### Calculated work function and density of states near the Fermi level of films that contain titanium

The table lists 6 films that contain titanium. For each, it gives the work function and density of states near the Fermi level. The values were calculated with r2SCAN in the unnamed code. Before these calculations, the structures were relaxed with PBE.

```
crystal,crystal structure,film,work function (eV),DOS within 0.2 eV of the Fermi level (states/eV per atom)
TiNbInC(11-20),P-6m2,7.9 Å,3.6,0.5
TiV4Si3(101),I4/mcm,4.2 Å,4.3,0.9
Ti3Pd5(110),P4/mmm,9.3 Å,4.4,0.8
Ti2SiGe(110),P2/m,9.1 Å,4.6,0.7
TiVCo2Si2(100),Pmn2_1,5.4 Å,4.7,1.0
TiPtSi2(010),–,"9 Å, Si at the surface",4.8,0.5
```

We looked for a link between work function and density of states near the Fermi level. The table showed none that was clear.